# Crystals that contain germanium: minimum direct gaps

The table lists the minimum direct gaps of 10 crystals that contain germanium, calculated with PBEsol in GPAW 26.7.0. All calculations used structures previously relaxed with PBE. The mean atomic mass is not a calculated result. It follows directly from the chemical formula.

| crystal | structure | minimum direct gap (eV) | mean atomic mass (u) |
|---|---|---|---|
| ZnGeN2 | P2_1/c | 1.5 | 42 |
| Si2GeN4 | P2_1/m | 3.6 | 26 |
| SiGe2Sn3C6 | Cm | 1.5 | 50 |
| GeSn2N4 | Pm | 0.2 | 52 |
| ZrGeO4 | Pmmm | 0.8 | 38 |
| HfSiGe2O8 | P-1 | 2.1 | 40 |
| CaSiGe2S5 | Cm | 1.1 | 42 |
| GeO2 | C2/c | 3.4 | 35 |
| Hf2GeO6 | C2 | 4.5 | 58 |
| HfGeO4 | Pmmm | 0.9 | 53 |

No crystal in the table exceeds the minimum direct gap of Hf2GeO6, which is 4.5 eV, and none falls below that of GeSn2N4, which is 0.2 eV. The table shows no clear relation between mean atomic mass and minimum direct gap.